SIESTA 5.4.2 calculations with AM05 provided the surface energy, work function and mean nearest-neighbour distance of the 12 films with (110) faces in the table.

| crystal | crystal structure | film | surface energy (J/m²) | work function (eV) | mean nearest-neighbour distance (Å) |
|---|---|---|---|---|---|
| Fe(110) | bcc | 9.9 Å | 3.130 | 4.651 | 2.40 |
| NiRu(110) | P4/mmm | 10.9 Å | 3.115 | 4.668 | 2.50 |
| FeNi(110) | P4/mmm | 3.5 Å | 2.985 | 4.394 | 2.39 |
| VFe(110) | CsCl type | 8.0 Å | 2.795 | 4.176 | 2.37 |
| AlRu(110) | CsCl type | 10.5 Å | 2.651 | 4.572 | 2.56 |
| MnCoNiPd(110) | Pmm2 | 4.3 Å | 2.159 | 4.704 | 2.40 |
| NiSi(110) | P2_13 | 9.6 Å | 1.437 | 4.648 | 2.30 |
| LiSc(110) | P4/mmm | 12.5 Å | 1.003 | 2.404 | 2.95 |
| CaCdAu2(110) | Heusler | 9.7 Å | 0.918 | 3.023 | 2.92 |
| Li3Ag(110) | Fm-3m | 11.3 Å | 0.728 | 2.772 | 2.70 |
| ZnSnSb2(110) | I-42d | 6.6 Å | 0.528 | 4.511 | 2.70 |
| NaBi(110) | P4/mmm | 12.0 Å | 0.373 | 3.170 | 3.36 |

In general, the mean nearest-neighbour distance is smaller where the surface energy is higher. NiRu(110) departs from this tendency: its surface energy is higher than that of NiSi(110) (3.115 J/m² against 1.437 J/m²), yet its mean nearest-neighbour distance is larger (2.50 Å against 2.30 Å). Of the crystals listed, Fe(110) has the highest surface energy (3.130 J/m²) and NaBi(110) the lowest (0.373 J/m²).